**Calculated longitudinal speed of sound and density for crystals of space group Pm**

The table listed the longitudinal speed of sound and density of 8 crystals of space group Pm, calculated with SevenNet-0 in SevenNet.

| crystal | longitudinal speed of sound (km/s) | density (g/cm³) |
|---|---|---|
| Mg3Zn2CdTe6 | 3.38 | 4.528 |
| Mg3Zn4CdO8 | 6.09 | 4.646 |
| Zn2CdCuO4 | 5.11 | 5.788 |
| Zn2CdSnO4 | 4.03 | 6.164 |
| ZrTiTaNiSi4 | 5.44 | 6.475 |
| Zr3HfSi4 | 5.75 | 6.634 |
| Ni6Pd2SiGe7 | 4.63 | 8.064 |
| Zr4Pt3RuSi4 | 4.98 | 9.729 |

- The density and the longitudinal speed of sound showed no evident connection among these crystals.
- The highest density was calculated for Zr4Pt3RuSi4, at 9.729 g/cm³, and the lowest density for Mg3Zn2CdTe6, at 4.528 g/cm³.
- The 4 crystals that contain cadmium had a mean density of 5.281 g/cm³, the others a mean of 7.726 g/cm³.